## Results for crystals of space group Cm: density and mean nearest-neighbour distance

The following table gives calculated values of the density and mean nearest-neighbour distance for 8 crystals of space group Cm. All calculations were carried out with PBEsol in VASP.

```
crystal,density (g/cm³),mean nearest-neighbour distance (Å)
AlIn2TlSbAs3,5.8,2.59
Zr2TaNbN4,9.6,2.21
Si2Ge7Sn3,5.1,2.48
LaSc3Bi2O9,6.9,2.15
Y2Sc3AlN6,4.9,2.18
MoAsP,7.2,2.45
Y3Sc2InN6,5.9,2.30
Ga3In3Sb2As4,5.6,2.53
```

Among the crystals of the table, Zr2TaNbN4 had the highest density, at 9.6 g/cm³, and Y2Sc3AlN6 the lowest, at 4.9 g/cm³. In this table, knowing the mean nearest-neighbour distance of a crystal said little about its density.